For 7 crystals of space group P3m1 that contain silver, the elastic constant C12, mean nearest-neighbour distance, minimum optical phonon frequency and density were calculated with PET-OMAD-S in UPET 0.3.1. The results follow.

| crystal | C12 (GPa) | mean nearest-neighbour distance (Å) | min. optical phonon at Γ (cm⁻¹) | density (g/cm³) |
|---|---|---|---|---|
| AlAgS2 | 57.3 | 2.40 | 42.9 | 4.62 |
| Cu2AgRu | 181.7 | 2.57 | 62.7 | 10.46 |
| AlCuAg | 87.4 | 2.59 | 106.5 | 7.54 |
| CuAgAuSn | 97.1 | 2.59 | 96.3 | 10.61 |
| InCuAg2 | 82.9 | 2.73 | 53.5 | 9.69 |
| AgAuI2 | 37.0 | 2.77 | 16.9 | 7.02 |
| Ag9Pd5 | 117.1 | 2.79 | 18.3 | 11.25 |

A higher density generally goes with a higher elastic constant C12. An exception is CuAgAuSn. With a higher density than Cu2AgRu (10.61 g/cm³ and 10.46 g/cm³), it has the lower elastic constant C12 (97.1 GPa and 181.7 GPa). Crystals that contain copper, 4 in number, show a mean elastic constant C12 of 112.3 GPa, while the others show 70.5 GPa. With almost equal densities, 10.46 g/cm³ for Cu2AgRu and 10.61 g/cm³ for CuAgAuSn, the two crystals still differ markedly in elastic constant C12: 181.7 GPa against 97.1 GPa. Of all entries, Cu2AgRu has the highest elastic constant C12, at 181.7 GPa. AgAuI2 has the lowest, at 37.0 GPa.